# Results for crystals that contain sodium: refractive index and static permittivity

We calculate the refractive index and static permittivity of 13 crystals that contain sodium with PBEsol in Quantum ESPRESSO, and the table below gives the results. Unlike the other columns, the mean atomic mass follows directly from the formula.

```
crystal   structure  long-wavelength refractive index  static relative permittivity  mean atomic mass (u)
Na3PS4        I-43m                               2.1                         11.14                    29
Na8Se3S       Pm-3m                               2.0                          7.23                    38
KNaS           Pnma                               1.9                          8.41                    31
Na8SeS3       Pm-3m                               1.9                          7.02                    30
Na3BrO        Pm-3m                               1.8                          9.41                    33
NaReO4       I4_1/a                               1.8                          7.67                    46
Na3ClO        Pm-3m                               1.7                         15.92                    24
NaBH4      P4_2/nmc                               1.6                          6.73                     6
NaAuF4       I4/mcm                               1.6                          4.98                    49
Na3NbS4       P-43m                               1.5                          3.20                    36
NaCO2        P2_1/c                               1.5                          5.72                    17
Na2CaOF2     P4/mmm                               1.5                          6.19                    23
NaBiF6        Fm-3m                               1.4                          3.83                    43
```

Na3NbS4 gives the lowest static permittivity we find in this table, 3.20, while Na3ClO gives the highest static permittivity, 15.92. Sorting the rows by static permittivity shows that the refractive index mostly grows along with it, so a higher static permittivity tends to mean a higher refractive index. The tendency does not hold for Na3ClO and Na8Se3S. Although Na3ClO has the higher static permittivity of the two, 15.92 against 7.23, its refractive index of 1.7 is lower than the 2.0 of Na8Se3S. Among the crystals that contain fluorine, 3 in all, the mean static permittivity is 5.00. For the rest it is 8.25.